The table covers 7 point defects in crystals that contain sulfur. Its columns give the outward shift of the neighbours and gap between filled and empty levels. Every value comes from a calculation with r2SCAN in VASP.

| crystal | crystal structure | defect | mean outward shift of neighbours (Å) | gap between filled and empty levels (eV) |
|---|---|---|---|---|
| PdS2 | – | Pd vacancy, sheet, cell of 23 atoms | -0.086 | 0.00 |
| NaS | P6_3/mmc | S-on-Na antisite (site 2 of 2), cell of 32 atoms | 0.091 | 0.19 |
| Pt2SnSe3S3 | – | S vacancy (site 3 of 3), sheet, cell of 26 atoms | 0.073 | 0.38 |
| Pb5Se2S3 | R-3m | Se vacancy, cell of 29 atoms | -0.108 | 0.42 |
| Na6AsPS8 | P-4 | As-on-S antisite (next to 1 P), cell of 32 atoms | 0.063 | 0.52 |
| BiSb3Te3S3 | – | S-on-Te antisite (site 1 of 3), sheet, cell of 20 atoms | -0.046 | 0.95 |
| Cd2SeS | P3m1 | Se-on-S antisite (site 2 of 2), cell of 32 atoms | 0.077 | 1.18 |

The Se-on-S antisite in Cd2SeS has the largest gap between filled and empty levels in the table, at 1.18 eV. The Pd vacancy in PdS2 has the smallest, at 0.00 eV. Sorting by the gap between filled and empty levels does not sort the outward shift of the neighbours in any clear way.